### Films with (101) faces: band gap and mean nearest-neighbour distance

Calculations with r2SCAN+D3(BJ) in the unnamed plane-wave code gave the band gap and mean nearest-neighbour distance of 8 films with (101) faces, which are collected in this table.

| crystal | crystal structure | film | band gap (eV) | mean nearest-neighbour distance (Å) |
|---|---|---|---|---|
| NbRh(101) | P4/mmm | 9.1 Å | 0.00 | 2.6817 |
| Cu2PS4(101) | I-42m | 13.8 Å | 0.00 | 2.1000 |
| SnO2(101) | rutile | 10.8 Å | 1.34 | 2.0218 |
| Zr5Se2O8(101) | – | 15 Å, Se at the surface | 1.64 | 2.1830 |
| Zr5S2O8(101) | – | 15 Å, S at the surface | 2.58 | 2.1642 |
| ZrO2(101) | P4_2/nmc | 14.7 Å | 4.17 | 2.0698 |
| SiO2(101) | rutile | 9.0 Å | 4.94 | 1.6770 |
| BeO(101) | P4_2/mnm | 4.6 Å | 6.00 | 1.5166 |

In most cases, a larger band gap went with a smaller mean nearest-neighbour distance. One counterexample was Zr5Se2O8(101), whose band gap of 1.64 eV was larger than that of Cu2PS4(101), at 0.00 eV. Its mean nearest-neighbour distance, 2.1830 Å, was nevertheless larger than the 2.1000 Å found for Cu2PS4(101). The values for Zr5S2O8(101) and SnO2(101) did not follow the tendency either. The band gap was 2.58 eV for Zr5S2O8(101) and 1.34 eV for SnO2(101), so it was larger for Zr5S2O8(101), and yet the mean nearest-neighbour distance of Zr5S2O8(101), at 2.1642 Å, was larger than the 2.0218 Å of SnO2(101). The largest mean nearest-neighbour distance in the table, 2.6817 Å, was found for NbRh(101). The smallest, 1.5166 Å, was found for BeO(101).